The following values of lattice parameter b and effective electron mass were calculated for 9 crystals of space group P-1 with PBEsol, using SIESTA.

```
crystal	b (Å)	electron mass (mₑ)
Sr2CrN3	5.93	1.2
HfSiSn2O8	4.99	0.3
MgMoH2O5	5.78	3.2
WMoO6	5.25	0.8
HfSi2SnO8	5.28	0.4
BeGaAgS3	6.53	0.2
MgWH2O5	5.81	2.9
MgSn3O4	6.03	0.5
HfSiGeSnO8	5.48	0.3
```

The effective electron mass varies without clear dependence on the lattice parameter b in this table. For the 3 crystals that contain magnesium, the mean effective electron mass is 2.2 mₑ. For the remaining crystals it is 0.5 mₑ. MgMoH2O5 shows the largest effective electron mass, 3.2 mₑ, while BeGaAgS3 shows the smallest effective electron mass, 0.2 mₑ.